Crystals of two elements: Poisson's ratio, elastic constant C44 and elastic constant C12

The table below lists the Poisson's ratio, elastic constant C44 and elastic constant C12 of 7 crystals of two elements, calculated with PBEsol+D3 in GPAW.

| crystal | structure | Poisson's ratio | C44 (GPa) | C12 (GPa) |
|---|---|---|---|---|
| SiC | zinc blende | 0.1741 | 244 | 140.7 |
| GeC | zinc blende | 0.1896 | 194 | 123.8 |
| SnC | zinc blende | 0.2368 | 121 | 102.4 |
| GaP | zinc blende | 0.2654 | 65 | 67.4 |
| BeSe | zinc blende | 0.2322 | 68 | 57.0 |
| GaAs | zinc blende | 0.2624 | 54 | 55.3 |
| BaS | rock salt | 0.2652 | 17 | 15.1 |

The elastic constant C12 ranges from 15.1 GPa for BaS to 140.7 GPa for SiC. The elastic constant C44 and the elastic constant C12 broadly move together. A crystal with a higher elastic constant C44 will usually have a higher elastic constant C12, though not always. Compare BeSe with GaP: BeSe has the higher elastic constant C44 (68 GPa against 65 GPa) but the lower elastic constant C12 (57.0 GPa against 67.4 GPa).